## Numerical results for crystals that contain zinc: maximum atomic spin moment, density of states at the Fermi level and formation energy

Listed below are 6 crystals that contain zinc with their maximum atomic spin moment, density of states at the Fermi level and formation energy, calculated in VASP at the PBE level. The mean atomic mass is taken from the formula, not calculated.

| crystal | structure | max. spin moment of an atom (μB) | DOS at the Fermi level (states/eV per atom) | formation energy (eV/atom) | mean atomic mass (u) |
|---|---|---|---|---|---|
| Zn2FeRu3Pb2 | I4mm | 2.58 | 0.88 | 0.39 | 113.03 |
| ZnCoPdPt | Pmm2 | 1.95 | 0.88 | -0.24 | 106.45 |
| Zn2FeRu3Ge2 | I4mm | 2.15 | 0.84 | -0.05 | 79.38 |
| ZnCuSn2O6 | R3 | 0.62 | 0.48 | -1.29 | 46.23 |
| ZnCdCu2O4 | Cm | 0.52 | 0.75 | -0.75 | 46.11 |
| ZnCdNi2O4 | Cm | 1.55 | 0.22 | -0.79 | 44.90 |

Of all entries, Zn2FeRu3Pb2 has the largest maximum atomic spin moment (2.58 μB) and ZnCdCu2O4 the smallest maximum atomic spin moment (0.52 μB). In most cases, a larger maximum atomic spin moment goes with a higher formation energy.

The tendency does not hold for ZnCuSn2O6 compared with ZnCdCu2O4. Although the maximum atomic spin moment of ZnCuSn2O6 is larger, at 0.62 μB against 0.52 μB, its formation energy of -1.29 eV/atom is lower than the -0.75 eV/atom of ZnCdCu2O4. Splitting the table gives 3 crystals that contain oxygen, with a mean maximum atomic spin moment of 0.90 μB. The other crystals average 2.23 μB.